Crystals that contain yttrium: mean nearest-neighbour distance and elastic constant C12

Here are 9 crystals that contain yttrium, each with its mean nearest-neighbour distance and elastic constant C12. The numbers come from calculations with PET-OMat-S, run in UPET.

```
crystal,mean nearest-neighbour distance (Å),C12 (GPa)
GdY (R-3m),3.582,23
Y2MnNiPb2 (P-4m2),2.888,40
Y2FeRuSi2 (P-4m2),2.573,56
Y2GaAg (P4/mmm),3.113,56
YInN2 (P4/mmm),2.409,57
Y5P2N3 (R-3m),2.557,74
YSc2GaN4 (I4/mmm),2.196,81
YNi2P2C (I4/mmm),2.036,125
YZrPt4 (F-43m),2.841,140
```

Of all the crystals here, YZrPt4 has the highest elastic constant C12, at 140 GPa. GdY has the lowest, at 23 GPa. As a rule, the elastic constant C12 is lower where the mean nearest-neighbour distance is larger. The tendency does not hold for YZrPt4 and YInN2. Of the two, YZrPt4 has the larger mean nearest-neighbour distance, at 2.841 Å compared with 2.409 Å. But its elastic constant C12 of 140 GPa is higher than the 57 GPa of YInN2. The mean nearest-neighbour distance of Y2MnNiPb2 is 2.888 Å, and that of YZrPt4 is 2.841 Å. These are nearly the same. The elastic constant C12, 40 GPa against 140 GPa, is clearly not.